The table lists the formation energy, mean nearest-neighbour distance, Fermi velocity and density of 11 crystals that contain iridium, calculated with PBEsol in GPAW 26.7.0.

```
crystal           formation energy (eV/atom)  mean nearest-neighbour distance (Å)  mean Fermi velocity (×10⁵ m/s)  density (g/cm³)
NbIr (P4/mmm)                          -0.53                                 2.78                            6.22           15.260
CuIrW2 (Pmm2)                           0.01                                 2.69                            4.02           18.218
AgIr3 (P4/mmm)                          0.21                                 2.68                            5.20           19.406
AgIrRuMo (P3m1)                         0.16                                 2.66                            4.73           13.999
TaVIr2 (P4/mmm)                        -0.53                                 2.66                            4.33           17.598
IrRu3 (Pmm2)                           -0.04                                 2.64                            5.92           15.250
IrRu (P-3m1)                           -0.02                                 2.63                            5.31           17.783
Al2PtIr (P4/mmm)                       -0.89                                 2.62                            5.42           13.169
Al2RhIr (P4/mmm)                       -0.99                                 2.58                            4.47           10.871
Cu3Ir (Cmmm)                            0.09                                 2.58                            3.85           12.983
IrTeO (P3m1)                           -0.01                                 2.33                            2.46           11.356
```

The density and the mean nearest-neighbour distance largely increase together: the larger the mean nearest-neighbour distance, the higher the density in most cases. Against this tendency, the density of AgIrRuMo (13.999 g/cm³) is lower than that of IrRu (17.783 g/cm³), even though the mean nearest-neighbour distance of AgIrRuMo (2.66 Å) is larger than that of IrRu (2.63 Å). Likewise, a larger mean nearest-neighbour distance is obtained for NbIr than for AgIr3 (2.78 Å against 2.68 Å), while the density of NbIr, at 15.260 g/cm³, is lower than the 19.406 g/cm³ computed for AgIr3. A similar mean nearest-neighbour distance does not imply a similar density, as seen for IrRu (2.63 Å, 17.783 g/cm³) and Al2PtIr (2.62 Å, 13.169 g/cm³). At the upper end of the range of mean nearest-neighbour distance lies NbIr with 2.78 Å. At the lower end lies IrTeO with 2.33 Å.